Below are minimum direct gap and density of 13 crystals of two elements. All values were calculated with PBEsol+D3 in GPAW 26.7.0.

```
crystal            minimum direct gap (eV)  density (g/cm³)
Au2O3 (Fdd2)                           1.1             11.2
InN (rock salt)                        1.1              8.7
InSe (C2/m)                            1.0              6.5
SnO2 (CdI2 type)                       2.0              6.4
GaN (zinc blende)                      1.6              5.9
InSe (R3m)                             0.3              5.8
Li3Bi (P6_3/mmc)                       1.1              4.8
MgSe (rock salt)                       2.7              4.3
MgO (rock salt)                        4.8              3.6
AlN (wurtzite)                         4.2              3.3
MgS (rock salt)                        3.8              2.7
AlP (zinc blende)                      3.2              2.4
CaCl2 (Pnnm)                           5.4              2.3
```

The largest minimum direct gap belongs to CaCl2 (5.4 eV), the smallest to InSe (R3m) (0.3 eV). The density and the minimum direct gap tend to move in opposite directions: a higher density mostly comes with a smaller minimum direct gap. An exception: Au2O3 has a higher density than InSe (R3m) (11.2 g/cm³ against 5.8 g/cm³), while its minimum direct gap is larger (1.1 eV against 0.3 eV). Mean minimum direct gap: 0.8 eV for the 3 crystals that contain indium, 3.0 eV for the rest. In the series MgO 4.8 eV, MgS 3.8 eV, MgSe 2.7 eV, one element moves down its group and the minimum direct gap falls at each step.